## Comparison of crystals that contain magnesium by calculated effective electron mass, minimum direct gap, formation energy and volume per atom

Calculations with PBE+D3 in VASP 6.6.1 were carried out for 7 crystals that contain magnesium. The resulting effective electron mass, minimum direct gap, formation energy and volume per atom are summarized in the table.

| crystal | structure | electron mass (mₑ) | minimum direct gap (eV) | formation energy (eV/atom) | volume per atom (Å³) |
|---|---|---|---|---|---|
| CaMg4O5 | Immm | 0.348 | 4.18 | -2.80 | 10.304 |
| Mg4ZnO5 | Immm | 0.335 | 3.55 | -2.54 | 9.454 |
| Mg4CdO5 | Immm | 0.320 | 2.80 | -2.41 | 10.257 |
| Mg4HgO5 | Immm | 0.314 | 1.56 | -2.19 | 10.604 |
| Mg3ZnSe4 | Cmmm | 0.240 | 0.67 | -1.08 | 19.969 |
| CaMgAsI | Pmm2 | 0.210 | 1.36 | -0.95 | 35.783 |
| Mg3P2 | P-3m1 | 0.338 | 1.95 | -0.71 | 18.984 |

Values of the minimum direct gap range from 0.67 eV for Mg3ZnSe4 to 4.18 eV for CaMg4O5. A broad positive relation between minimum direct gap and effective electron mass is seen: the crystals with a larger minimum direct gap mostly show a larger effective electron mass. Counter to the trend, Mg4ZnO5 shows an effective electron mass of 0.335 mₑ, which is smaller than the 0.338 mₑ found for Mg3P2, even though Mg4ZnO5 has the larger minimum direct gap (3.55 eV against 1.95 eV). A steady decline in the minimum direct gap is observed when a single element is replaced by its heavier group homologues (Mg4ZnO5 3.55 eV, Mg4CdO5 2.80 eV, Mg4HgO5 1.56 eV).